### Calculated formation energy and shear modulus for crystals of space group Cm

The following table collects the formation energy and shear modulus for 12 crystals of space group Cm. Every entry comes from a calculation with PET-OMAD-S in UPET 0.3.1.

```
crystal      formation energy (eV/atom)  shear modulus (GPa)
Si7GeC2                            0.14                 68.2
Ge3SnSe4                          -0.29                 24.4
AlIn2AsP2                         -0.29                 31.3
TiW2Si3Ge3                        -0.30                124.5
VW3CN3                            -0.39                117.4
Al2Ga3As2P3                       -0.41                 40.6
YScIn4N6                          -0.57                 40.5
MgZn3Hg2S6                        -0.69                 21.5
Mg2Zn4Te3S3                       -0.71                 20.4
InB2N3                            -0.71                 64.1
ScGa5N6                           -0.77                 79.2
Nb2AsP                            -0.92                 85.4
```

Plotting formation energy against shear modulus for this table would show a scatter without a clear trend. The mean formation energy is -0.15 eV/atom for the 3 crystals that contain germanium and -0.61 eV/atom for those that do not. The highest formation energy in the table belongs to Si7GeC2 (0.14 eV/atom). The lowest belongs to Nb2AsP (-0.92 eV/atom).